Results for films that contain nitrogen: ionisation energy, electron affinity and band gap

The following table holds the ionisation energy, electron affinity and band gap of 11 films that contain nitrogen. Each value was obtained from an HSE06@PBE calculation in GPAW. Before these calculations, the structures were relaxed with r2SCAN.

```
crystal           crystal structure    film  ionisation energy (eV)  electron affinity (eV)  band gap (eV)
InAlN2(11-20)                  P3m1   5.0 Å                     5.9                   4.278           1.65
Al2GaN3(11-20)                P-3m1   8.7 Å                     5.5                   3.815           1.71
Ga5P4N(100)                    Imm2   7.4 Å                     6.1                   3.714           2.35
Al3AsPN(010)                   Imm2   7.4 Å                     5.2                   3.687           1.52
AlGa3P2N2(010)                   Cm   7.0 Å                     6.1                   3.457           2.62
Al2PN(010)                       Cm   5.2 Å                     6.1                   3.451           2.67
Al2GaB3N6(10-10)               P31m   4.3 Å                     5.9                   2.646           3.22
MgCd2C3N6(010)                 C2/m   5.2 Å                     5.8                   2.412           3.42
Na3PN2O6(010)                  Imm2  15.7 Å                     6.5                   2.335           4.16
MgSiN2(010)                  Pna2_1  16.2 Å                     6.4                   2.015           4.37
CsCSN(100)                     Pnma   8.2 Å                     6.2                   1.134           5.04
```

At 5.04 eV, the band gap of CsCSN(100) is the largest in the table. At the other end stands Al3AsPN(010), with 1.52 eV. On the whole, the crystals with the larger electron affinity are those with the smaller band gap. One exception is Al2GaN3(11-20). Its electron affinity of 3.815 eV exceeds the 3.687 eV of Al3AsPN(010), but its band gap (1.71 eV) is larger than that of Al3AsPN(010) (1.52 eV).